For 20 crystals of three elements, the densities of states near the Fermi level were calculated with LAK. The program used was VASP. The table below shows the results. The crystal structures were relaxed beforehand with a different method, LDA. The mean atomic mass in the table is not a result of the calculations. It follows directly from the chemical formula.

| crystal | DOS within 0.2 eV of the Fermi level (states/eV per atom) | mean atomic mass (u) |
|---|---|---|
| CdGeBi2 (P-4m2) | 0.422 | 151 |
| Y5P2N3 (R-3m) | 0.105 | 55 |
| LaMgSi (I4_1md) | 0.690 | 64 |
| Ta6CN2 (P312) | 0.268 | 125 |
| InBAs2 (R3m) | 0.040 | 69 |
| Co2NiSi2 (P3m1) | 0.667 | 47 |
| Ni4PtGe3 (Pm) | 0.468 | 81 |
| GePb5C4 (R3m) | 0.172 | 116 |
| TaRuO4 (Cmmm) | 0.501 | 58 |
| Ta4Ge3C (P-43m) | 0.433 | 119 |
| Lu2ScNb (Pmm2) | 0.957 | 122 |
| Ge3Sn4C (P-43m) | 0.059 | 88 |
| TaNbRu6 (P4/mmm) | 1.011 | 110 |
| Lu2SiGe (Pmn2_1) | 0.348 | 113 |
| GeSn5C4 (R3m) | 0.343 | 71 |
| Sc5P2N3 (R-3m) | 0.190 | 33 |
| InAuSn2 (P-3m1) | 0.304 | 137 |
| AgAu2Sn (P-6m2) | 0.462 | 155 |
| Co2NiSn2 (P3m1) | 0.821 | 83 |
| Mg3Zr3Tl2 (Amm2) | 0.671 | 94 |

Among these crystals, the density of states near the Fermi level ranges from 0.040 states/eV per atom for InBAs2 to 1.011 states/eV per atom for TaNbRu6. For these crystals, the mean atomic mass and the density of states near the Fermi level are not related in any obvious way. For the 3 crystals that contain nitrogen, the mean density of states near the Fermi level is 0.188 states/eV per atom, compared with 0.492 states/eV per atom for the others.